### Crystals of three elements: longitudinal speed of sound and formation energy

Here are 10 crystals of three elements, and for each one we've got the longitudinal speed of sound and formation energy, computed with PBEsol using the unnamed code.

```
crystal,longitudinal speed of sound (km/s),formation energy (eV/atom)
Nb6CN2 (P-31m),7.31,-0.911
Al2GeC (P6_3/mmc),7.15,-0.049
Ba3GaO5 (I4/mcm),4.40,-2.361
TaMoSi (P-62m),6.10,-0.582
Al2NiPt5 (I4/mmm),4.88,-0.674
Cd6Se5S (P31m),3.65,-0.579
SnPb3Te4 (C2/m),3.24,-0.352
Mo3As2P (P-62c),6.64,-0.431
Y3Zn2Cu (P4/mmm),4.39,-0.309
Si9Ge2Sn (P31m),6.84,0.057
```

As far as this table goes, formation energy and longitudinal speed of sound look unrelated. The formation energy of TaMoSi is −0.582 eV/atom, that of Cd6Se5S is −0.579 eV/atom, so hardly any difference. Their longitudinal speed of sound, though, is 6.10 km/s versus 3.65 km/s.